For 15 films with (010) faces, the following table gives the work function and density of states near the Fermi level. All values were calculated with PBEsol, using VASP. The geometries were not relaxed with the method used here but beforehand with PBE.

\begin{tabular}{lrrrr}
\hline
crystal & crystal structure & film & work function (eV) & DOS within 0.2 eV of the Fermi level (states/eV per atom) \\
\hline
PdPtSi2(010) & Pmc2\_1 & 12.2 Å & 4.851 & 0.5 \\
TiSi(010) & Pnma & 11.0 Å & 3.998 & 0.6 \\
CoTe2(010) & Pnnm & 15.7 Å & 4.808 & 0.6 \\
ZrTiSi2(010) & Pmn2\_1 & 13.5 Å & 2.650 & 0.6 \\
Nb2AsP(010) & Imm2 & 6.9 Å & 4.669 & 0.6 \\
CoAgAs4(010) & P2\_1/c & 9.0 Å & 4.656 & 0.5 \\
TiPdSi2(010) & P2\_1/m & 7.1 Å & 4.582 & 0.6 \\
TaW(010) & Cmmm & 13.9 Å & 4.876 & 0.9 \\
PdSe2(010) & Pa-3 & 12.5 Å & 5.005 & 0.5 \\
NiCu5(010) & C2/m & 7.2 Å & 4.695 & 0.4 \\
ZrTiSi4(010) & P2\_1/m & 7.3 Å & 4.410 & 0.4 \\
Ta2AsP(010) & Imm2 & 8.5 Å & 4.766 & 0.7 \\
TaMo(010) & Cmmm & 11.6 Å & 4.737 & 0.8 \\
CoNiSiGe(010) & Pmn2\_1 & 16.0 Å & 4.762 & 0.7 \\
CuSe2(010) & Pnnm & 9.3 Å & 5.187 & 0.5 \\
\hline
\end{tabular}

Knowing the work function of a crystal in this table tells us little about its density of states near the Fermi level.